**Results for point defects in crystals that contain tellurium: maximum shift of a host atom, defect formation energy and maximum atomic spin moment**

This table gives calculated values of the maximum shift of a host atom, defect formation energy and maximum atomic spin moment for 10 point defects in crystals that contain tellurium. The calculations used rVV10 and were carried out in the unnamed code.

| crystal | crystal structure | defect | max. shift of a host atom (Å) | defect formation energy (eV) | max. spin moment of an atom (μB) |
|---|---|---|---|---|---|
| Cr2SiGeTe6 | R3 | Te interstitial, cell of 31 atoms | 1.241 | 1.933 | 2.96 |
| W2Mo2TeSe7 | Cm | Mo-on-Se antisite (site 1 of 7), cell of 24 atoms | 0.176 | 4.812 | 1.38 |
| VSnTe4 | P2/m | Sn vacancy, cell of 23 atoms | 0.610 | 0.999 | 1.37 |
| Mo2TeS3 | P3m1 | Mo-on-Te antisite, cell of 24 atoms | 0.079 | 3.309 | 1.27 |
| VMoTe3S | P3m1 | S-on-Mo antisite, cell of 24 atoms | 0.209 | 3.821 | 0.88 |
| WMo3Te8 | P-6m2 | Te vacancy (site 4 of 4), cell of 35 atoms | 1.773 | 1.912 | 0.54 |
| Mo2Te3Se | P3m1 | Te vacancy (site 2 of 6), cell of 35 atoms | 1.806 | 1.837 | 0.53 |
| MoTeS | P3m1 | S vacancy (site 3 of 4), cell of 35 atoms | 1.404 | 3.163 | 0.40 |
| GeBi2Sb2Te7 | P3m1 | Bi vacancy (site 1 of 2), cell of 47 atoms | 0.378 | 2.188 | 0.10 |
| W4Te5S3 | P3m1 | S vacancy (site 2 of 3), cell of 47 atoms | 0.060 | 3.770 | 0.02 |

The maximum atomic spin moment does not follow the defect formation energy in any recognizable way across the crystals listed.

Energies are given for neutral defects, with the pure elements serving as the reference for atoms added or removed.